Computed values of Poisson's ratio, longitudinal speed of sound and density for crystals that contain cobalt

Below are 6 crystals that contain cobalt with their Poisson's ratio, longitudinal speed of sound and density. All values are calculated, with PBEsol in VASP.

| crystal | Poisson's ratio | longitudinal speed of sound (km/s) | density (g/cm³) |
|---|---|---|---|
| LiCoSe2 (R-3m) | 0.28 | 4.36 | 5.67 |
| CoPd3 (Cu3Au type) | 0.33 | 5.20 | 11.46 |
| Nb4Co4Sn3Pb (P-43m) | 0.30 | 5.42 | 9.41 |
| ZrCoGe2 (P4/nmm) | 0.25 | 5.69 | 7.85 |
| MnCoNi6 (P4/mmm) | 0.29 | 6.25 | 9.09 |
| Be5Co (F-43m) | 0.15 | 9.67 | 3.63 |

In this table the highest density belongs to CoPd3, with 11.46 g/cm³, and the lowest density to Be5Co, with 3.63 g/cm³. Crystals with a higher Poisson's ratio mostly have a higher density as well. I note LiCoSe2 and ZrCoGe2 as one departure from the rule. The Poisson's ratio of LiCoSe2 (0.28) is higher than that of ZrCoGe2 (0.25), and still its density, 5.67 g/cm³, is lower than 7.85 g/cm³.